**Surface energy and mean nearest-neighbour distance of films with (11-20) faces**

Table lists 10 films with (11-20) faces with surface energy and mean nearest-neighbour distance, calculated with EAM in LAMMPS 22 Jul 2025.

```
crystal           crystal structure   film  surface energy (J/m²)  mean nearest-neighbour distance (Å)
Al6Ni(11-20)                   R-3m  7.1 Å                  1.115                                 2.68
Fe3CoNiPt(11-20)               P3m1  4.0 Å                  2.169                                 2.45
CoNiPd(11-20)                  P3m1  3.9 Å                  1.948                                 2.47
FePd(11-20)                    R-3m  9.5 Å                  1.814                                 2.59
CoNiPt(11-20)                  P3m1  5.3 Å                  2.470                                 2.49
AgAu(11-20)                 WC type  7.2 Å                  1.128                                 2.75
FeCoNi(11-20)                  P3m1  4.0 Å                  1.762                                 2.41
CoAg(11-20)                    R-3m  8.0 Å                  1.308                                 2.57
Ag3Pd(11-20)                  P-6m2  7.1 Å                  1.207                                 2.74
Cu3AgPt(11-20)                  R3m  4.1 Å                  1.852                                 2.54
```

In most rows a higher surface energy goes with a smaller mean nearest-neighbour distance. Counterexample: surface energy of CoNiPt(11-20) is higher than that of FeCoNi(11-20) (2.470 J/m², 1.762 J/m²), yet the mean nearest-neighbour distance of CoNiPt(11-20) is larger (2.49 Å, 2.41 Å).